Unnamed-code calculations at the r2SCAN level gave the mean nearest-neighbour distance and surface energy of 16 films that contain fluorine shown in the table.

```
crystal            crystal structure    film  mean nearest-neighbour distance (Å)  surface energy (J/m²)
Li2VO2F(100)                    C2/m   8.8 Å                                1.915                    2.0
Ca2SF2(10-11)                  P-3m1   9.0 Å                                2.303                    1.3
MnNiF6(11-20)                    R-3   7.4 Å                                1.800                    1.2
CaF2(311)                   fluorite  21.2 Å                                2.287                    1.1
La2SeNF(010)                    C2/m   8.1 Å                                2.408                    0.8
GaInF6(11-20)                    R-3   5.2 Å                                1.857                    0.8
BaCdPF(100)                   P4/nmm  10.9 Å                                2.590                    0.7
Sr2Fe2Se2OF2(100)             I4/mmm   4.0 Å                                2.309                    0.7
SrGeF6(110)                    Fm-3m  11.9 Å                                1.866                    0.6
KCaCO3F(11-20)                 P-6m2  10.3 Å                                1.766                    0.5
BaMgF4(010)                   Cmc2_1  14.6 Å                                2.073                    0.4
Cs2YAgF6(110)                  Fm-3m  10.0 Å                                2.358                    0.3
BaNiF6(11-20)                   R-3m  11.0 Å                                1.899                    0.3
K2SiF6(110)                    Fm-3m   8.6 Å                                1.931                    0.2
RbF(001)                   rock salt   8.6 Å                                2.787                    0.2
Cs2SiF6(110)                   Fm-3m  12.5 Å                                2.003                    0.2
```

The values show no clear connection between surface energy and mean nearest-neighbour distance. For the 3 crystals that contain oxygen, the mean surface energy is 1.1 J/m². The rest have a mean of 0.6 J/m².